Using r2SCAN in the unnamed plane-wave code, we calculated the density and volume per atom of 9 crystals that contain germanium, and the results are listed below. Unlike the other columns, the mean atomic mass comes straight from the formula rather than from the calculations.

```
crystal            density (g/cm³)  volume per atom (Å³)  mean atomic mass (u)
BaIrGe (P4/nmm)              7.544                  29.5                 134.1
LaAlGe (P4/nmm)              5.734                  23.0                  79.5
PtGeTeSe (P4/mmm)            9.242                  21.3                 118.6
AuGe4 (Ccce)                 8.495                  19.1                  97.5
Ta2Si3Ge (C2)                9.585                  15.0                  86.5
TaWSi2Ge2 (Cm)              10.630                  14.7                  94.4
VW2Si3Ge3 (Cm)               9.503                  14.0                  80.1
Sc4Co7Ge6 (Im-3m)            7.239                  13.9                  60.5
Ge2SiN4 (Pm)                 4.671                  11.6                  32.8
```

Crystals with a higher mean atomic mass tend to have a larger volume per atom as well, though there are exceptions. Exceptions exist. For TaWSi2Ge2, the mean atomic mass is 94.4 u and the volume per atom 14.7 Å³, for LaAlGe they are 79.5 u and 23.0 Å³, so the mean atomic mass of TaWSi2Ge2 is higher while its volume per atom is smaller. The 4 crystals that contain silicon have a mean volume per atom of 13.8 Å³. The rest average 21.4 Å³.